Calculated minimum direct gap, electron affinity and ionisation energy for films that contain magnesium

Below are 8 films that contain magnesium. For each one, the table shows the minimum direct gap, electron affinity and ionisation energy that come out of our PBE calculations in VASP.

| crystal | crystal structure | film | minimum direct gap (eV) | electron affinity (eV) | ionisation energy (eV) |
|---|---|---|---|---|---|
| MgHf2O5(010) | Cmcm | 10.3 Å | 3.54 | 3.549 | 7.084 |
| MgH2(100) | rutile | 9.0 Å | 3.74 | 2.658 | 6.102 |
| MgGeO3(0001) | R-3 | 9.3 Å | 3.75 | 2.155 | 5.795 |
| MgTe(001) | – | 12 Å, Te at the surface | 1.02 | 4.301 | 5.045 |
| Mg4CdO5(010) | Immm | 6.6 Å | 2.15 | 2.881 | 5.010 |
| MgZnO2(010) | C2/m | 6.1 Å | 0.99 | 3.953 | 4.947 |
| Mg3Si3Se2O7(001) | – | 7 Å, Se at the surface | 1.08 | 3.869 | 4.898 |
| KMgSb(100) | P4/nmm | 9.7 Å | 0.97 | 2.583 | 3.544 |

When the minimum direct gap goes up, the ionisation energy mostly goes up with it. One exception shows up with MgGeO3(0001) and MgHf2O5(010): MgGeO3(0001) has the larger minimum direct gap (3.75 eV against 3.54 eV), and still its ionisation energy is lower, 5.795 eV against 7.084 eV. If we scan the minimum direct gap column, MgGeO3(0001) comes out on top and KMgSb(100) ends up at the bottom.